**Crystals that contain oxygen: minimum direct gaps**

Here we list minimum direct gaps for 14 crystals that contain oxygen. The calculations used revPBE+D3(BJ) and were run in CP2K. The crystal structures were relaxed with PBEsol before these calculations. Note on mean atomic mass: it is derived from the formula alone.

| crystal | structure | minimum direct gap (eV) | mean atomic mass (u) |
|---|---|---|---|
| SiGeO4 | I4_1md | 2.94 | 27.45 |
| SiGeO4 | Pmn2_1 | 2.68 | 27.45 |
| La4GaCuO8 | C2/m | 0.50 | 58.35 |
| BPO4 | C2 | 3.76 | 17.63 |
| AlGaCu2O4 | P-3m1 | 2.27 | 35.97 |
| Ge3SnO8 | Cmmm | 1.05 | 38.72 |
| MgZnCdO3 | P3m1 | 0.17 | 41.68 |
| SiGeS2O2 | C2 | 2.35 | 32.81 |
| Si2GeO6 | C2 | 4.78 | 24.98 |
| La4AlCuO8 | C2/m | 0.39 | 55.30 |
| RbNaCO3 | P3m1 | 3.29 | 28.08 |
| ZnCdGeO4 | Imma | 1.10 | 44.92 |
| Lu2ZnO4 | I4/mmm | 2.97 | 68.47 |
| GeSnO4 | Pmn2_1 | 1.00 | 42.56 |

The largest minimum direct gap belongs to Si2GeO6 (4.78 eV). The smallest minimum direct gap belongs to MgZnCdO3 (0.17 eV). The table shows a trend. Where the mean atomic mass is higher, the minimum direct gap is mostly smaller. One exception is Lu2ZnO4. It has a higher mean atomic mass than Ge3SnO8 (68.47 u against 38.72 u), but its minimum direct gap is larger (2.97 eV against 1.05 eV). 4 crystals in the table contain silicon. Their mean minimum direct gap is 3.19 eV, against 1.65 eV for the rest.